## Calculated band gaps across crystals of space group R3m

The table below collects the calculated band gaps of 8 crystals of space group R3m, obtained with PBE0 in VASP. Prior to the calculations, r2SCAN was used to relax the crystal structures. As for the mean atomic mass, it follows from the formula and involves no calculation.

| crystal | band gap (eV) | mean atomic mass (u) |
|---|---|---|
| Al2In3As3P2 | 2.0 | 68.5 |
| AlCuS2 | 1.6 | 38.7 |
| AlInP2 | 2.7 | 50.9 |
| ScGe3H3O6 | 3.8 | 27.8 |
| Si7Ge | 1.8 | 33.7 |
| AlGaIn2P4 | 2.4 | 56.3 |
| MnCdSe2 | 2.1 | 81.3 |
| Al2Ga2Sb3As | 1.7 | 79.2 |

No clear connection between the mean atomic mass and the band gap appears in these data. Of the crystals listed, ScGe3H3O6 has the largest band gap, 3.8 eV, and AlCuS2 the smallest, 1.6 eV.